# Crystals that contain nickel: volumes per atom

The table lists the volumes per atom of 12 crystals that contain nickel, calculated with SevenNet-l3i5 in SevenNet 0.13.0. Mean atomic masses are taken from the chemical formula, not calculated.

```
crystal	structure	mean atomic mass (u)	volume per atom (Å³)
ZnNiO2	R-3m	39.02	9.786
Ti4Ni3P8	P-4m2	41.02	13.292
Ni2B	I4/mcm	42.73	8.749
TiNbAl4Ni2	Pmm2	45.76	14.389
MnAlNi2	P4/mmm	49.83	12.013
Ni3RuSi3Ge	R3	54.25	12.359
Co3Ni3Ru2	P-4m2	69.38	11.442
MnInNi2	Heusler	71.79	13.800
CoNi6Pt	R-3m	75.77	11.451
HfNiRuSi2	Cccm	78.88	14.712
Zr6NiSn2	P-62m	93.72	21.728
NiCuAu2Sn4	C2/m	123.88	20.876
```

The mean atomic mass follows the volume per atom in most cases: a larger volume per atom, a higher mean atomic mass. Compare TiNbAl4Ni2 and CoNi6Pt: volume per atom 14.389 Å³ and 11.451 Å³, mean atomic mass 45.76 u and 75.77 u. Despite the larger volume per atom, TiNbAl4Ni2 has the lower mean atomic mass. Of all entries, the volume per atom is largest for Zr6NiSn2, at 21.728 Å³, and smallest for Ni2B, at 8.749 Å³. Whether every crystal here can be synthesised is not established by the calculations, and some are purely hypothetical.